## Calculated formation energy and maximum atomic spin moment for crystals of space group C2/m that contain oxygen

This table holds the formation energy and maximum atomic spin moment of 15 crystals of space group C2/m that contain oxygen. The numbers come from PBE+U calculations run in VASP 6.6.1.

| crystal | formation energy (eV/atom) | max. spin moment of an atom (μB) |
|---|---|---|
| Ti2V2Tl2O11 | -2.35 | 0.9 |
| Na3Ni2IrO6 | -1.52 | 1.7 |
| Rb2Ta4Ni2O13 | -2.81 | 1.8 |
| Rb2Ni2O3F2 | -1.67 | 2.0 |
| Sr2Co3O5 | -1.94 | 2.6 |
| Na2Co2SeO6 | -1.49 | 2.7 |
| SrCoC2O6 | -2.13 | 2.8 |
| K4Cr2NiO6 | -1.64 | 2.9 |
| Na4Fe2NiO6 | -1.53 | 3.0 |
| MgFe3Ge2O8 | -1.99 | 3.7 |
| LaMn7O12 | -2.26 | 4.0 |
| Li3Mn4NiO8 | -2.02 | 4.4 |
| Mn2SeO5 | -1.64 | 4.6 |
| Lu2Mn3Sb3O14 | -2.46 | 4.7 |
| KGdPdO3 | -2.31 | 6.8 |

In this table, maximum atomic spin moment and formation energy show no clear relation. Split the table into two groups. The 3 crystals that contain sodium have a mean formation energy of -1.51 eV/atom. The rest have a mean of -2.10 eV/atom.